Calculated density, elastic constant C44 and maximum zone-centre phonon frequency without LO shift for crystals that contain scandium

Using UPET with PET-OMat-S, we obtained the density, elastic constant C44 and maximum zone-centre phonon frequency without LO shift of 9 crystals that contain scandium, listed in the table below.

| crystal | structure | density (g/cm³) | C44 (GPa) | max. phonon at Γ, no LO shift (cm⁻¹) |
|---|---|---|---|---|
| ScIn2N3 | P-3m1 | 7.0 | 81.37 | 558.30 |
| ScMn6Si3Sn3 | P-6m2 | 6.8 | 74.44 | 336.69 |
| ScNi3B2 | P6/mmm | 6.4 | 119.55 | 604.33 |
| ScCd | CsCl type | 5.9 | 54.45 | 165.92 |
| Sc3BBi | Pm-3m | 5.7 | 53.23 | 490.78 |
| Sc5FeN6 | P-3m1 | 4.7 | 140.88 | 640.82 |
| Mg2ScSe3F | P-6m2 | 4.4 | 40.21 | 337.34 |
| Sc3GeSn | Pm-3m | 4.3 | 19.35 | 386.14 |
| Sc2Mn2N3Cl3 | P-6m2 | 3.6 | 12.85 | 567.11 |

The table shows a tendency for the elastic constant C44 to rise along with the density. ScMn6Si3Sn3 and Sc5FeN6 go against this tendency. ScMn6Si3Sn3 has the higher density (6.8 g/cm³ against 4.7 g/cm³), yet its elastic constant C44, 74.44 GPa, is lower than that of Sc5FeN6, 140.88 GPa. Sc5FeN6 reaches the highest elastic constant C44 in the table (140.88 GPa), while Sc2Mn2N3Cl3 has the lowest (12.85 GPa).